Using the unnamed code and PBE, the volume per atom and density were calculated for 17 crystals that contain selenium. The results are tabulated below. The mean atomic mass requires no calculation beyond the chemical formula of each crystal.

```
crystal            structure  volume per atom (Å³)  density (g/cm³)  mean atomic mass (u)
Sn4SeS3                   Pm                 26.18             5.15                  81.2
Zn4Se3S                P-4m2                 22.67             4.86                  66.3
Cd2Se           antifluorite                 27.58             6.10                 101.3
Zn2Cd3Se5              I-4m2                 27.13             5.28                  86.3
Si2Se                   Pnnm                 19.42             3.85                  45.0
In3Se                  P-6m2                 36.90             4.76                 105.9
SnSe                wurtzite                 34.85             4.71                  98.8
HgSe3                 P4/mmm                 21.75             8.35                 109.4
WSbSe3      cubic perovskite                 24.27             7.42                 108.5
TiSeF2                P4/mmm                 18.97             3.61                  41.2
Sn2As2Se                Cmmm                 32.10             4.82                  93.2
MgCd2Se3              P6_3mc                 28.81             4.67                  81.0
ZnCd3Se3S                R3m                 27.12             5.14                  83.9
SnSe5                 P6/mmm                 26.05             5.46                  85.6
ZnSeS                  P-6m2                 25.24             3.87                  58.8
Ga2SeS2               P6/mmm                 26.35             3.56                  56.5
MgCd2TeSe2             P-3m1                 30.29             4.88                  89.1
```

The densities and mean atomic masses broadly follow each other: where the density is higher, the mean atomic mass is mostly higher too. A case that does not fit is the comparison of Sn4SeS3 (density 5.15 g/cm³, mean atomic mass 81.2 u) with SnSe (density 4.71 g/cm³, mean atomic mass 98.8 u), where the higher density is accompanied by a lower mean atomic mass. Density is mean atomic mass over volume per atom. For SnSe, the volume per atom of 34.85 Å³ exceeds the 26.18 Å³ of Sn4SeS3 by enough to make SnSe the less dense of the two, even though its atoms are heavier. Another exception concerns SnSe5 and In3Se. Although the density of SnSe5 (5.46 g/cm³) is higher than that of In3Se (4.76 g/cm³), the mean atomic mass of SnSe5 (85.6 u) is lower than that of In3Se (105.9 u). That In3Se is less dense than SnSe5 while having heavier atoms is explained by the room those atoms take up. The volume per atom is 36.90 Å³ for In3Se and 26.05 Å³ for SnSe5, and density is the ratio of mean atomic mass to volume per atom. The density is highest for HgSe3 and lowest for Ga2SeS2, with values of 8.35 g/cm³ and 3.56 g/cm³ respectively.